# Density of states near the Fermi level, volume per atom and formation energy of crystals that contain molybdenum: calculated values

The density of states near the Fermi level, volume per atom and formation energy of 16 crystals that contain molybdenum were obtained from rSCAN calculations performed with VASP and are collected in the table. The column for the mean atomic mass is given by the formula and does not depend on the calculations.

```
crystal	DOS within 0.2 eV of the Fermi level (states/eV per atom)	mean atomic mass (u)	volume per atom (Å³)	formation energy (eV/atom)
IrMo (CsCl type)	1.831	144.1	15.314	0.34
IrMo (P-3m1)	0.879	144.1	15.096	0.11
W3Mo (R-3m)	0.442	161.9	15.688	0.00
MoSi3C4 (P3m1)	0.159	28.5	10.919	-0.06
PdMoGe (P4/nmm)	0.617	91.7	15.838	-0.08
IrMo (R-3m)	0.771	144.1	14.862	-0.12
IrMoGe2 (P2_1)	0.609	108.4	15.202	-0.15
RuMoGe2 (P2_1)	0.629	85.6	14.804	-0.16
NbMoSiC (P3m1)	0.687	57.2	13.250	-0.19
WMoN2 (P6_3/mmc)	0.330	77.0	9.995	-0.42
MoN (WC type)	0.531	55.0	10.072	-0.47
NbMoCN (P3m1)	0.296	53.7	10.775	-0.49
HfMoCN (P3m1)	0.356	75.1	11.097	-0.76
AlMoN2 (P3m1)	0.734	37.7	11.082	-0.82
NbMoN2 (P6_3/mmc)	0.312	54.2	10.455	-0.85
TiMoN2 (P-6m2)	0.292	43.0	9.827	-1.22
```

The extremes of the formation energy are given by IrMo (CsCl type) with 0.34 eV/atom at the upper end and by TiMoN2 with -1.22 eV/atom at the lower end. The formation energy and the volume per atom are found to rise together in most cases.

MoSi3C4 goes against this: its formation energy is higher than that of RuMoGe2 (-0.06 eV/atom against -0.16 eV/atom), yet its volume per atom is smaller (10.919 Å³ against 14.804 Å³). The mean formation energy is -0.72 eV/atom for the 7 crystals that contain nitrogen and -0.03 eV/atom for those that do not.